## Computed values for crystals of space group P31m: band gap and effective electron mass

This table gives calculated values of the band gap and effective electron mass for 15 crystals of space group P31m. The calculations were carried out with PBEsol in Quantum ESPRESSO. The mean atomic mass is derived from the composition given by the formula, not from any calculation.

| crystal | band gap (eV) | mean atomic mass (u) | electron mass (mₑ) |
|---|---|---|---|
| ScAl2B3N6 | 3.5 | 17.95 | 0.82 |
| Al2InSi3C3N3 | 2.9 | 27.59 | 0.35 |
| Sc6Al3Ga2BN12 | 2.3 | 27.88 | 0.34 |
| ScAl3In2N6 | 2.1 | 36.63 | 0.30 |
| Al2Ga3InN6 | 2.1 | 38.50 | 0.20 |
| AlIn2B3N6 | 1.9 | 31.09 | 0.30 |
| ScIn2B3N6 | 1.6 | 32.59 | 0.49 |
| Al3Ga2InP6 | 1.5 | 43.42 | 0.30 |
| Al6SbAs5 | 1.3 | 54.86 | 0.14 |
| GeSn5C6 | 1.2 | 61.52 | 0.13 |
| AlGa3In2N6 | 1.2 | 45.82 | 0.14 |
| Al3Ga3SbAs3P2 | 1.1 | 58.22 | 0.12 |
| Al6Sb5As | 0.9 | 70.47 | 0.13 |
| Na2Cu3AgCl6 | 0.8 | 46.43 | 0.29 |
| Sc5AlN6 | 0.6 | 27.98 | 0.43 |

Of all the entries, Sc5AlN6 shows the smallest band gap and ScAl2B3N6 the largest, with values of 0.6 eV and 3.5 eV respectively. In general, the mean atomic mass is lower where the band gap is larger, with some exceptions. A case that does not fit is that of Al6SbAs5 and Sc5AlN6. The band gap is 1.3 eV for Al6SbAs5 and 0.6 eV for Sc5AlN6, and the mean atomic mass is 54.86 u and 27.98 u, so the crystal with the larger band gap here has the higher mean atomic mass. Grouping the table shows a difference in band gap: a mean of 2.3 eV for the 4 crystals that contain boron, and 1.4 eV for the rest. Measured band gaps are usually larger than those calculated with PBEsol.